Below are 14 crystals that contain oxygen with their effective electron mass and minimum direct gap. The values come from calculations with LDA, run in VASP. Before these calculations, all crystal structures had been relaxed with r2SCAN. Unlike the other values, the mean atomic mass follows directly from the formula.

\begin{tabular}{lrrrr}
\hline
crystal & structure & mean atomic mass (u) & electron mass (mₑ) & minimum direct gap (eV) \\
\hline
Na2CO3 & C2/m & 17.66 & 0.620 & 3.91 \\
CuCNO & Cm & 26.39 & 1.548 & 2.62 \\
SiGeO4 & P2 & 27.45 & 0.506 & 4.30 \\
KScZr2O6 & Amm2 & 36.25 & 1.551 & 3.60 \\
ZrHfSi2O8 & Imm2 & 37.82 & 1.207 & 2.93 \\
HfSi2SnO8 & Imm2 & 40.11 & 0.348 & 2.92 \\
ScInO3 & R32 & 41.55 & 0.349 & 3.07 \\
BaSrTi2O6 & Fm-3m & 41.67 & 0.551 & 1.70 \\
BaCaZr2O6 & I-42m & 45.59 & 0.938 & 3.65 \\
Ba2MgGe2O7 & P-42\_1m & 46.35 & 0.395 & 3.76 \\
GaInCu2O4 & Imm2 & 46.95 & 0.461 & 0.66 \\
CaGaAsO & P6\_3mc & 50.18 & 0.123 & 1.50 \\
TaNbAg2O6 & R-3 & 58.56 & 0.418 & 1.50 \\
Sr2Ca2BiSbO & I4mm & 86.02 & 0.170 & 0.82 \\
\hline
\end{tabular}

Of these crystals, KScZr2O6 has the largest effective electron mass, at 1.551 mₑ. CaGaAsO has the smallest effective electron mass, at 0.123 mₑ. The effective electron mass and the mean atomic mass tend to run opposite. A larger effective electron mass usually comes with a lower mean atomic mass. One exception is GaInCu2O4 against HfSi2SnO8. GaInCu2O4 has the larger effective electron mass (0.461 mₑ against 0.348 mₑ), but its mean atomic mass is higher: 46.95 u against 40.11 u. Such calculations leave open whether the crystals can be made. Some of them have not gone beyond paper.